Indium-doped crystals: calculated density of states near the Fermi level and substitution energy

Here are the density of states near the Fermi level and substitution energy I got for 8 indium-doped crystals. All values were calculated in GPAW with PBEsol.

```
crystal	crystal structure	defect	DOS within 0.4 eV of the Fermi level (states/eV per atom)	substitution energy (eV)
Al2CuIr	Cmme	In-doped, +1.2% biaxial strain in the (010) plane, cell of 32 atoms	0.09	1.6
Al2Cu	P2/m	In-doped, cell of 36 atoms	0.32	0.9
Ti2CuS4	spinel	In-doped, cell of 28 atoms	0.56	0.6
Zn2Al3	Immm	In-doped, cell of 35 atoms	0.36	0.5
Ge9Sn	R3m	In-doped, cell of 40 atoms	0.09	0.2
SiGe4Sn5	R3m	In-doped, cell of 30 atoms	0.11	0.2
Mg2Cd3Ag3	P-6m2	In-doped, cell of 24 atoms	0.28	0.1
BaAl4	I4/mmm	In-doped, −1.5% biaxial strain in the (001) plane, cell of 25 atoms	0.31	-0.1
```

Plotting the substitution energy against the density of states near the Fermi level for these crystals gave no clear pattern.

For the defect energies, the defects were neutral and atoms were exchanged with the pure elements.